Using the unnamed code and PBEsol, we calculated the substitution energy and change in volume per atom of 12 manganese-doped crystals, and the table that follows lists them for each crystal.

```
crystal     crystal structure                                                             defect  substitution energy (eV)  change in volume (%)
Ta2Nb2C3                  R3m                                         Mn-doped, cell of 28 atoms                       1.2                  -1.5
ThReB4                   Cmmm                                         Mn-doped, cell of 24 atoms                      -0.1                  -1.5
Li4TiNb3                 R-3m  Mn-doped, −1% biaxial strain in the (111) plane, cell of 32 atoms                      -2.1                  -0.1
ThWB4                    Cmmm                                         Mn-doped, cell of 24 atoms                       0.2                  -1.8
TiNbRu2                P4/mmm                                         Mn-doped, cell of 32 atoms                       0.1                  -0.6
Co2B                   I4/mcm                                         Mn-doped, cell of 24 atoms                      -0.2                   0.4
VRh                    P4/mmm                                         Mn-doped, cell of 32 atoms                       0.3                  -0.5
Li4Co3OF8                  Cm                                         Mn-doped, cell of 48 atoms                      -1.5                   0.4
Cu3PSe4                Pmn2_1                                         Mn-doped, cell of 32 atoms                       0.5                   1.3
ZrCr3Al2C2               P3m1                                         Mn-doped, cell of 32 atoms                       0.1                   0.5
AlPt                    P2_13                                         Mn-doped, cell of 32 atoms                       2.1                   0.1
Ti3Ga                P6_3/mmc                                         Mn-doped, cell of 24 atoms                       0.6                  -1.6
```

As for the change in volume per atom, the two ends of the range are marked by Mn-doped Cu3PSe4 with 1.3 % and by Mn-doped ThWB4 with -1.8 %. For this set of crystals, the change in volume per atom neither rises nor falls in any recognisable way with the substitution energy. In what follows the defects are neutral, and the energies assume that atoms are exchanged with the pure elements.